### Calculated values: density and volume per atom of crystals that contain gallium

For 19 crystals that contain gallium, the density and volume per atom were computed with PET-OMat-S using UPET, and the results are given in the table. As a quantity determined by the formula, the mean atomic mass is not among the calculated results.

| crystal | structure | density (g/cm³) | mean atomic mass (u) | volume per atom (Å³) |
|---|---|---|---|---|
| Al2GaAs3 | Imm2 | 4.1 | 58.1 | 23.63 |
| GaInBP3 | P3m1 | 4.1 | 48.0 | 19.36 |
| Ga4AsP2N | R3m | 4.6 | 53.7 | 19.23 |
| AlGa3In2N6 | P31m | 5.9 | 45.8 | 12.89 |
| Sc4GaN5 | R-3m | 4.7 | 32.0 | 11.19 |
| AlGa3In2Sb6 | Pmm2 | 5.1 | 99.7 | 32.15 |
| GaIn3 | Cmmm | 6.8 | 103.5 | 25.28 |
| HfGaAu | P-6m2 | 13.5 | 148.4 | 18.25 |
| Al2Ga3In3N8 | P3m1 | 5.7 | 45.0 | 13.03 |
| Al2Ga4P3N3 | Pm | 4.1 | 39.0 | 15.66 |
| GaInS3 | R3c | 4.5 | 56.1 | 20.82 |
| GaCo4Ge3 | Pmc2_1 | 8.1 | 65.4 | 13.34 |
| Ga6As3PN2 | P1 | 5.3 | 58.5 | 18.42 |
| ScGaO3 | C2/m | 4.4 | 32.5 | 12.19 |
| AlGaNi6 | P4/mmm | 8.2 | 56.1 | 11.32 |
| Ga6PN5 | P3m1 | 5.5 | 43.3 | 13.01 |
| Al4GaHgSe8 | F-43m | 5.1 | 72.1 | 23.55 |
| GaIn2As2P | Immm | 6.1 | 80.0 | 21.61 |
| Al3GaSb2AsP | Pm | 4.0 | 62.5 | 25.90 |

In most cases, a crystal with a higher mean atomic mass than another also has the larger volume per atom of the two. Compared with Al2GaAs3, HfGaAu has a higher mean atomic mass (148.4 u versus 58.1 u) but a smaller volume per atom (18.25 Å³ versus 23.63 Å³), contrary to the general pattern. At 32.15 Å³, AlGa3In2Sb6 has the largest volume per atom in the table, and Sc4GaN5, at 11.19 Å³, has the smallest.